### Longitudinal speed of sound, elastic constant C13 and shear modulus of crystals of space group R-3m that contain phosphorus

All values below are calculated results, not measurements: longitudinal speed of sound, elastic constant C13 and shear modulus of 10 crystals of space group R-3m that contain phosphorus, obtained with PBEsol using the unnamed plane-wave code.

```
crystal   longitudinal speed of sound (km/s)  C13 (GPa)  shear modulus (GPa)
Ta2BP                                  5.736        164                  132
TaNb3P4                                6.298        156                   87
Sc2PSe                                 6.418         63                   64
Sr3P2O8                                5.861         55                   47
Ni3Sn2P2                               4.825         86                   42
In2AsP                                 4.309         62                   32
MgSn2P2                                4.512         38                   31
CsCd4P3                                3.695         24                   23
K4CdP2                                 3.613          8                    9
K4PbP2                                 3.013          8                    8
```

Shear modulus tends to follow elastic constant C13: the entries with a higher elastic constant C13 mostly show a higher shear modulus. Ni3Sn2P2 goes against this: its elastic constant C13 is higher than that of Sc2PSe (86 GPa against 63 GPa), yet its shear modulus is lower (42 GPa against 64 GPa).